Crystals of four elements: minimum direct gaps

Here are minimum direct gaps for 8 crystals of four elements. None of these are measured. They were calculated with PBE in VASP 6.6.1. Geometry: relaxed with r2SCAN before the calculations shown here. Unlike the other columns, the mean atomic mass is not computed. The formula gives it.

```
crystal,structure,mean atomic mass (u),minimum direct gap (eV)
Cs2SnI5Br,I4mm,122.10,0.311
ZnAg2SnS4,I-42m,66.01,0.320
ZrZnCu2Se4,I-42m,74.95,0.786
Cs2InAgF6,Fm-3m,60.25,2.094
Li2TaNbO6,P4/m,38.37,2.339
Ca2WTeO8,I-4,43.30,3.061
Sr2NbInO6,Fm-3m,47.90,3.690
Sr2TaGaO6,I4/m,52.19,4.120
```

Compare minimum direct gap and mean atomic mass. In most cases, the crystal with the larger minimum direct gap has the lower mean atomic mass. Sr2TaGaO6 and Li2TaNbO6 are one exception. The minimum direct gap of Sr2TaGaO6 is larger (4.120 eV against 2.339 eV). But its mean atomic mass is higher (52.19 u against 38.37 u). The minimum direct gap ranges from 0.311 eV for Cs2SnI5Br to 4.120 eV for Sr2TaGaO6.